Here you find 10 crystals of space group Cmcm with their Poisson's ratio and volume per atom, all calculated with PET-OMat-S+D3(BJ) using UPET 0.3.1.

| crystal | Poisson's ratio | volume per atom (Å³) |
|---|---|---|
| MgVO3 | 0.3733 | 14.2 |
| BaSe3 | 0.3433 | 33.0 |
| CrSbO4 | 0.3010 | 12.5 |
| SrBiClO2 | 0.2940 | 20.0 |
| CrAsO4 | 0.2473 | 11.5 |
| WMo3S8 | 0.2472 | 17.5 |
| SrBiIO2 | 0.2414 | 22.7 |
| NbCrO4 | 0.2372 | 12.9 |
| YScInN3 | 0.2351 | 12.8 |
| SrBiBrO2 | 0.2269 | 21.0 |

In this table, volume per atom and Poisson's ratio are not related in any clear way. The highest Poisson's ratio in the table belongs to MgVO3 (0.3733), the lowest to SrBiBrO2 (0.2269). I expected a steady trend along SrBiClO2 0.2940, SrBiBrO2 0.2269, SrBiIO2 0.2414, a series in which just one element moves down a group, but the Poisson's ratio changes direction.